**Data brief: basal-plane lattice thermal conductivity at 300 K, minimum optical phonon frequency, effective hole mass and band gap of crystals that contain zinc**

The basal-plane lattice thermal conductivity at 300 K, minimum optical phonon frequency, effective hole mass and band gap of 7 crystals that contain zinc were computed at the PBEsol level with VASP 6.6.1. The table below gives the results.

```
crystal            basal-plane lattice thermal conductivity at 300 K (W/(m K))  min. optical phonon at Γ (cm⁻¹)  hole mass (mₑ)  band gap (eV)
ZnSiN2 (R-3m)                                                             16.1                               96           0.667          2.226
Zn2BeS3 (P3m1)                                                            24.4                               66           0.429          2.746
ZnAl2Se4 (I-4)                                                             7.1                               80           0.394          2.201
MgZn2Se2S (I-4m2)                                                         12.7                               61           0.348          1.828
MgZnTe2 (P6_3mc)                                                           7.7                               23           0.280          1.274
MgZn3Te4 (I-42m)                                                          11.8                               50           0.229          1.412
CsZnSb (P-6m2)                                                             2.6                               54           0.110          0.440
```

Of all entries, ZnSiN2 gave the highest minimum optical phonon frequency (96 cm⁻¹) and MgZnTe2 the lowest (23 cm⁻¹). A higher minimum optical phonon frequency tended to go with a larger effective hole mass.

An exception appeared between CsZnSb and MgZnTe2. The minimum optical phonon frequency was 54 cm⁻¹ for CsZnSb and 23 cm⁻¹ for MgZnTe2, but the effective hole mass was 0.110 mₑ and 0.280 mₑ, so the effective hole mass of CsZnSb was smaller. For the 3 entries that contain magnesium, the mean minimum optical phonon frequency came to 45 cm⁻¹. For the others it came to 74 cm⁻¹.